We look at 10 crystals that contain boron. Their mean nearest-neighbour distance and effective hole mass were calculated with PBE+D3(BJ). The code was Quantum ESPRESSO. These results say nothing about whether each crystal can be made. Some of them exist only on paper.

```
crystal	structure	mean nearest-neighbour distance (Å)	hole mass (mₑ)
InBSbP	R3m	2.189	0.2
AlB3As4	P-6m2	2.077	0.5
AlB7As8	P-6m2	1.984	0.4
AlB7P8	P-6m2	1.882	0.5
AlB7P8	Imm2	1.880	0.4
AlBAsN	P-6m2	1.876	0.2
AlBN2	P-3m1	1.657	2.5
AlB3PN3	Pmm2	1.549	0.8
AlB5N6	P-62m	1.486	0.9
AlB7N8	P-6m2	1.475	1.3
```

Crystals with a larger mean nearest-neighbour distance mostly have a smaller effective hole mass. The tendency does not hold for AlB3As4 and AlBAsN. The mean nearest-neighbour distance is 2.077 Å for AlB3As4 and 1.876 Å for AlBAsN. The effective hole mass is 0.5 mₑ for AlB3As4 and 0.2 mₑ for AlBAsN, so larger for AlB3As4.

Compare also AlBN2 with AlB5N6. The mean nearest-neighbour distance is larger for AlBN2 (1.657 Å) than for AlB5N6 (1.486 Å). The effective hole mass of AlBN2 (2.5 mₑ) is nevertheless larger than that of AlB5N6 (0.9 mₑ). The mean effective hole mass is 1.1 mₑ for the 5 crystals that contain nitrogen, and 0.4 mₑ for the others.